**Formation energy and band gap of crystals that contain zinc**

Below are 7 crystals that contain zinc. Their formation energy and band gap were calculated using PBEsol as implemented in Quantum ESPRESSO. Note on the columns: the mean atomic mass is taken from the formula, not calculated.

| crystal | formation energy (eV/atom) | band gap (eV) | mean atomic mass (u) |
|---|---|---|---|
| MgSc2ZnAl2O8 (Imm2) | −2.99 | 3.777 | 25.8 |
| ZnCdSiO4 (I2_12_12_1) | −1.96 | 2.108 | 38.6 |
| Zn4SnO5 (R3m) | −1.33 | 0.000 | 46.0 |
| Zn2PdPt (Pmmm) | −0.58 | 0.000 | 108.1 |
| Zn4Te2SeS (C2) | −0.52 | 0.916 | 78.5 |
| ZnHg4Te4Se (R3m) | −0.17 | 0.000 | 145.7 |
| ZnGeN2 (Ima2) | 0.13 | 0.000 | 41.5 |

- Of these crystals, ZnGeN2 has the highest formation energy, at 0.13 eV/atom, whilst MgSc2ZnAl2O8 has the lowest formation energy, at −2.99 eV/atom.
- On the whole, the band gap is smaller where the formation energy is higher.
- Not every pair fits. Zn4Te2SeS has a formation energy of −0.52 eV/atom and Zn4SnO5 one of −1.33 eV/atom, yet the band gap of Zn4Te2SeS (0.916 eV) is larger than that of Zn4SnO5 (0.000 eV).
- Splitting the table, the 3 crystals that contain oxygen give a mean formation energy of −2.09 eV/atom, the remainder −0.28 eV/atom.